All 9 crystals that contain arsenic in the table were run through CP2K with PBE+D3 to obtain their elastic constant C13 and Debye temperature.

\begin{tabular}{lrrr}
\hline
crystal & structure & C13 (GPa) & elastic Debye temperature (K) \\
\hline
Al3As2P & P3m1 & 37 & 429 \\
Al3SbAsP & P3m1 & 33 & 376 \\
AlInAsP & P3m1 & 34 & 323 \\
Al3Sb2As & I-4m2 & 42 & 315 \\
Ca4SbAs & I4mm & 17 & 314 \\
AlIn2AsP2 & P3m1 & 35 & 310 \\
Ga3In2As4P & R3m & 31 & 291 \\
AlTlAsP & P3m1 & 30 & 258 \\
Lu2BiAs & R-3m & 50 & 230 \\
\hline
\end{tabular}

Across these crystals, elastic constant C13 and Debye temperature do not follow each other in any evident way. Range of elastic constant C13: from 17 GPa for Ca4SbAs up to 50 GPa for Lu2BiAs.